Calculated density and volume per atom of crystals of space group I4/mmm

With PBE in VASP, the density and volume per atom were calculated for 8 crystals of space group I4/mmm, and the table collects the results.

\begin{tabular}{lrr}
\hline
crystal & density (g/cm³) & volume per atom (Å³) \\
\hline
I & 4.85 & 43.41 \\
ZnH2I4 & 3.89 & 35.06 \\
ZrHf2Ge3 & 7.70 & 23.93 \\
MgCd3Se4 & 6.10 & 23.06 \\
AsSe2 & 6.18 & 20.84 \\
Al3Si2F & 2.20 & 19.65 \\
LaH & 6.35 & 18.29 \\
TaAl4 & 5.43 & 17.66 \\
\hline
\end{tabular}

Of the crystals listed, I has the largest volume per atom, at 43.41 Å³, and TaAl4 the smallest volume per atom, at 17.66 Å³. No clear relation between volume per atom and density emerges from the table. Density is the mean atomic mass divided by the volume per atom. With the mass in u and the volume in Å³, multiplying by 1.6605 gives g/cm³.